### Computed mean nearest-neighbour distance, electron affinity and ionisation energy of films with (010) faces that contain nitrogen

For each of 11 films with (010) faces that contain nitrogen, the mean nearest-neighbour distance, electron affinity and ionisation energy were calculated with PBEsol in GPAW and entered in the table below.

| crystal | crystal structure | film | mean nearest-neighbour distance (Å) | electron affinity (eV) | ionisation energy (eV) |
|---|---|---|---|---|---|
| GeSnN2(010) | Ima2 | 3.8 Å | 1.8813 | 4.136 | 5.011 |
| YScN2(010) | C2/m | 5.0 Å | 2.1533 | 2.919 | 3.125 |
| YScInN3(010) | Imm2 | 9.4 Å | 2.2549 | 2.728 | 3.926 |
| Ge2SiN4(010) | P2_1/m | 4.5 Å | 1.7453 | 5.526 | 6.053 |
| NaNO2(010) | Imm2 | 10.8 Å | 1.5379 | 4.194 | 6.210 |
| InAlN2(010) | Pmc2_1 | 5.8 Å | 1.9184 | 4.064 | 5.306 |
| KCSN(010) | Pbcm | 16.4 Å | 1.7180 | 1.927 | 5.950 |
| ZnGeN2(010) | Pna2_1 | 9.6 Å | 1.8719 | 4.386 | 6.048 |
| TaNO(010) | P2_1/c | 5.0 Å | 1.9254 | 2.592 | 3.255 |
| Ge2PNO(010) | Cc | 9.3 Å | 1.8959 | 4.485 | 5.722 |
| BaCSNCl(010) | P2_1/m | 9.2 Å | 1.9525 | 1.755 | 5.715 |

Sorting the table by ionisation energy shows the mean nearest-neighbour distance decreasing for the most part. An exception is BaCSNCl(010): its ionisation energy is higher than that of GeSnN2(010) (5.715 eV against 5.011 eV), yet its mean nearest-neighbour distance is larger (1.9525 Å against 1.8813 Å). No crystal in the table exceeds YScInN3(010) in mean nearest-neighbour distance (2.2549 Å), and none falls below NaNO2(010) (1.5379 Å).